For 10 crystals that contain cobalt, density of states near the Fermi level, net spin moment per atom and degree of spin polarisation near the Fermi level were computed. The method was r2SCAN, and the program was VASP 6.6.1. The table shows the results. These calculations start from structures relaxed with another method, PBEsol.

```
crystal,structure,DOS within 0.2 eV of the Fermi level (states/eV per atom),net moment per atom (μB),degree of spin polarisation (%)
MnFeCo5Pt,Pmmm,0.585,2.0,52.56
FeCo2Ni,P4/mmm,0.693,1.8,64.09
Co3Ni,P2/m,0.757,1.5,64.99
Co2Ni4PdPt,Pmmm,1.025,1.0,74.94
ScInCo6N2,P4/mmm,0.311,0.7,45.93
NbCoCu,Imma,0.975,0.6,4.11
CoNiB,Ima2,0.737,0.5,49.31
CoNiB,Fmmm,0.802,0.4,44.59
BaCoS2,P4/nmm,0.480,0.4,17.44
ZrGaCo2,Heusler,0.346,0.3,85.01
```

MnFeCo5Pt has the largest net spin moment per atom in the table, 2.0 μB. The smallest net spin moment per atom belongs to ZrGaCo2, with 0.3 μB. The net spin moment per atom varies without clear relation to the degree of spin polarisation near the Fermi level.